The table below lists the density of states near the Fermi level and maximum atomic spin moment of 9 point defects in crystals that contain cobalt. All values were calculated with TPSS in VASP. Be aware that the structures were not relaxed with the same method. The relaxation was done earlier with PBEsol.

| crystal | crystal structure | defect | DOS within 0.4 eV of the Fermi level (states/eV per atom) | max. spin moment of an atom (μB) |
|---|---|---|---|---|
| ZrCo2 | cubic Laves | Co-on-Zr antisite, cell of 24 atoms | 1.26 | 1.33 |
| Co2NiPt | Pmmm | 25% Zn | 1.08 | 1.71 |
| Co4PdPt3 | Cmmm | 16.7% Ni | 1.07 | 1.85 |
| CoNi | P4/mmm | 25% Fe | 0.99 | 2.58 |
| Fe7Co | Im-3m | Ni-doped, cell of 32 atoms | 0.80 | 2.41 |
| CoNiO2 | R-3m | Cu-doped, cell of 28 atoms | 0.57 | 0.69 |
| Al4Co2NiIr | Pmmm | 25% Cu | 0.42 | 0.37 |
| Al2CoAg | P4/mmm | 25% Ge, −2.4% biaxial strain in the (001) plane | 0.40 | 0.59 |
| MnCo2Ge | Heusler | 25% V | 0.39 | 3.15 |

The highest density of states near the Fermi level in the table belongs to the Co-on-Zr antisite in ZrCo2, at 1.26 states/eV per atom. At the other end, MnCo2Ge with 25% V has the lowest density of states near the Fermi level, at 0.39 states/eV per atom. In this table the maximum atomic spin moment and the density of states near the Fermi level show no clear relation to each other.